We computed the maximum atomic spin moment and mean nearest-neighbour distance of 6 crystals that contain tin with PBEsol in GPAW. The values are listed below.

```
crystal,max. spin moment of an atom (μB),mean nearest-neighbour distance (Å)
Co5AuSn6 (P-3m1),0.842,2.53
MnWSn (P6_3/mmc),2.492,2.66
ZnCu2SnO4 (P-3m1),0.000,1.89
Fe6Si3SnPb2 (P3m1),1.240,2.42
Co3PtSnS2 (R-3m),0.781,2.27
Mn3Ir3Sn2 (P4mm),2.725,2.66
```

In most cases, a larger maximum atomic spin moment goes together with a larger mean nearest-neighbour distance. A comparison of Fe6Si3SnPb2 with Co5AuSn6 runs against this tendency: Fe6Si3SnPb2 has a larger maximum atomic spin moment (1.240 μB against 0.842 μB), and yet its mean nearest-neighbour distance, 2.42 Å, is smaller than the 2.53 Å of Co5AuSn6.